The table lists the maximum atomic spin moments of 7 crystals of space group P6_3/mmc, calculated with LDA in GPAW 26.7.0. The crystal structures had previously been relaxed with PBE. The mean atomic mass needs no calculation beyond the formula itself.

```
crystal   mean atomic mass (u)  max. spin moment of an atom (μB)
Ti2GaFe3                  55.5                             1.430
Co                        58.9                             1.642
Mn3Ge                     59.4                             1.367
MnNiGe                    62.1                             2.557
Mn3Sn                     70.9                             1.573
LaCrGe3                   81.8                             1.344
CsMnI3                   113.7                             4.168
```

The mean atomic mass does not follow the maximum atomic spin moment in any evident way in these data. CsMnI3 has the largest maximum atomic spin moment in the table (4.168 μB) and LaCrGe3 the smallest (1.344 μB).